Table of basal-plane Drude plasma energy and Grüneisen parameter for crystals of three elements

The table below lists the basal-plane Drude plasma energy and Grüneisen parameter of 6 crystals of three elements, all calculated with PBEsol in VASP.

| crystal | structure | basal-plane Drude plasma energy (eV) | Grüneisen parameter at 300 K |
|---|---|---|---|
| NiCu2Ag | P4/mmm | 5.81 | 2.146 |
| TaSiC2 | P-4m2 | 5.07 | 0.560 |
| ZrHf2C3 | I4/mmm | 3.14 | 1.562 |
| ZrHfB2 | P4/mmm | 6.91 | 1.265 |
| Al2AsP | R-3m | 5.57 | 1.782 |
| NbCo2Rh | P4/mmm | 4.78 | 2.028 |

Of the crystals in the table, ZrHfB2 has the highest basal-plane Drude plasma energy (6.91 eV) and ZrHf2C3 the lowest basal-plane Drude plasma energy (3.14 eV). Knowing the basal-plane Drude plasma energy of a crystal here tells you little about its Grüneisen parameter.